Crystals of space group Imm2 that contain sulfur, calculated density, volume per atom and band gap

Calculated values (PBE, Quantum ESPRESSO) of the density, volume per atom and band gap for 11 crystals of space group Imm2 that contain sulfur follow. No calculation lies behind the mean atomic mass. The formula fixes it.

```
crystal,density (g/cm³),volume per atom (Å³),mean atomic mass (u),band gap (eV)
Ti2SeS,5.344,16.1,51.7,0.0
Zn4S5F3,3.416,19.4,39.9,0.0
MnGe3Se2S2,4.943,20.8,61.9,0.0
Zn5Te2SeS2,4.953,24.3,72.5,1.0
K2NaLiAu4S4,5.197,27.3,85.4,2.2
Pb3SeS2,7.513,28.2,127.4,0.5
PtGe3Se2S2,6.627,19.9,79.4,0.0
Cd7Te2Se2S3,5.149,29.9,92.6,0.3
Ge3PbSe2S2,5.598,24.0,80.9,0.4
MgZn2TeS2,3.973,24.2,57.8,1.1
MnCrS2,4.546,15.6,42.8,0.0
```

Band gap and volume per atom tend to rise together in this table. MgZn2TeS2 and Cd7Te2Se2S3 do not fit. The band gap is larger for MgZn2TeS2 (1.1 eV against 0.3 eV), while the volume per atom of MgZn2TeS2 is smaller (24.2 Å³ against 29.9 Å³).